Mean nearest-neighbour distance and formation energy across crystals that contain vanadium

11 crystals that contain vanadium listed. Their mean nearest-neighbour distance and formation energy were calculated with PBE+D3(BJ), run in the unnamed plane-wave code. Not computed: mean atomic mass. It is fixed by the formula.

| crystal | structure | mean atomic mass (u) | mean nearest-neighbour distance (Å) | formation energy (eV/atom) |
|---|---|---|---|---|
| VSnTe4 | P2/m | 113.34 | 2.734 | -0.19 |
| VSbSe4 | P-6m2 | 81.43 | 2.655 | -0.26 |
| Nb3VSe8 | P3m1 | 80.12 | 2.566 | -0.81 |
| V2W2Te3S5 | Cm | 84.39 | 2.439 | -0.66 |
| VPSe2S2 | P3m1 | 50.66 | 2.415 | -0.32 |
| VReSe2S2 | P3m1 | 76.54 | 2.403 | -0.57 |
| VMoS4 | P-3m1 | 45.86 | 2.369 | -1.01 |
| VReS4 | P-3m1 | 60.90 | 2.362 | -0.72 |
| VBiSe4 | P2_1/m | 95.97 | 2.359 | -0.28 |
| VBiSe4 | Cmcm | 95.97 | 2.357 | -0.26 |
| V3ReS8 | Pmm2 | 49.63 | 2.339 | -0.97 |

Most crystals here follow one pattern. The higher the formation energy, the higher the mean atomic mass. A few break it. Compare VPSe2S2 and Nb3VSe8. VPSe2S2 has the higher formation energy, -0.32 eV/atom against -0.81 eV/atom. But its mean atomic mass is lower, 50.66 u against 80.12 u. For formation energy, VSnTe4 is at the top with -0.19 eV/atom and VMoS4 at the bottom with -1.01 eV/atom.